Below are the electron affinity and minimum direct gap of 17 films that contain lead. All values come from calculations with r2SCAN in VASP. Structures used here come from an earlier relaxation with PBEsol.

| crystal | crystal structure | film | electron affinity (eV) | minimum direct gap (eV) |
|---|---|---|---|---|
| Pb6SeS5(010) | C2/m | 18.9 Å | 3.971 | 0.289 |
| Sn4Pb2Te3Se3(110) | P2/m | 11.3 Å | 4.241 | 0.374 |
| Pb3Te2S(100) | I4/mmm | 11.1 Å | 4.309 | 0.467 |
| GePb2C(11-20) | R3m | 4.0 Å | 3.984 | 0.620 |
| Pb3TeSeS(110) | I4mm | 9.3 Å | 3.551 | 0.905 |
| CdPb3Te4(100) | C2/m | 7.3 Å | 3.747 | 0.923 |
| PbSe(001) | rock salt | 15.3 Å | 3.605 | 0.938 |
| Pb4SeS3(10-10) | R-3m | 3.6 Å | 3.631 | 0.951 |
| PbS(001) | rock salt | 14.7 Å | 3.353 | 0.985 |
| Hg5Ge3Pb2S5(11-20) | – | 9 Å, Pb at the surface | 3.432 | 1.147 |
| YbPbTe2(001) | – | 12 Å, Pb at the surface | 3.364 | 1.174 |
| SnPbSeS(11-20) | P3m1 | 8.2 Å | 3.682 | 1.323 |
| SnPbTeSe(11-20) | R3m | 4.4 Å | 3.477 | 1.363 |
| Pb5SeS4(11-20) | R-3m | 8.4 Å | 3.266 | 1.569 |
| PbHCl(11-20) | P6_3/mmc | 3.9 Å | 3.519 | 1.576 |
| Pb5Se2S3(11-20) | R-3m | 4.2 Å | 3.018 | 1.981 |
| CsPbI3(010) | Pnma | 7.1 Å | 3.251 | 2.881 |

The largest minimum direct gap in the table belongs to CsPbI3(010) (2.881 eV), the smallest to Pb6SeS5(010) (0.289 eV). In general, a larger electron affinity goes with a smaller minimum direct gap in this table. The tendency does not hold for PbHCl(11-20) and PbS(001). Of the two, PbHCl(11-20) has the larger electron affinity (3.519 eV against 3.353 eV), while its minimum direct gap is larger: 1.576 eV against 0.985 eV. Nearly equal in electron affinity, at 3.266 eV and 3.251 eV, Pb5SeS4(11-20) and CsPbI3(010) still differ clearly in minimum direct gap, at 1.569 eV and 2.881 eV.